In the following table I have gathered the volume per atom, elastic constant C11 and shear modulus of 10 crystals of space group R-3m, which were obtained from SevenNet-0+D3(BJ) calculations carried out in SevenNet. Unlike the other columns, the mean atomic mass was not calculated but taken from the formula of each crystal.

```
crystal     volume per atom (Å³)  C11 (GPa)  shear modulus (GPa)  mean atomic mass (u)
Cs2CdS2O6                  17.34         73                    8                 48.94
CdBr2                      29.23         44                    8                 90.74
Sb2Te3                     31.35         63                   12                125.26
Sb2S3                      23.62         65                   14                 67.94
Sb2Se3                     26.33         62                   14                 96.09
CsNaF2                     19.28         48                   15                 48.47
TiSiO4                     20.44        149                   28                 23.32
Y6ScInN8                   13.86        274                   83                 50.33
Y4HfGe3O14                 11.72        313                   92                 44.36
ScAl6InN8                   9.09        428                  137                 27.11
```

The shear modulus and the elastic constant C11 appear to be linked, since a higher shear modulus generally comes with a higher elastic constant C11 in this set. Not all crystals fit this pattern, as the case of CsNaF2 and Cs2CdS2O6 shows: the shear modulus of CsNaF2 is higher (15 GPa against 8 GPa), while its elastic constant C11 is lower (48 GPa against 73 GPa). The 3 crystals that contain antimony have a mean shear modulus of 13 GPa, compared with 53 GPa for the rest.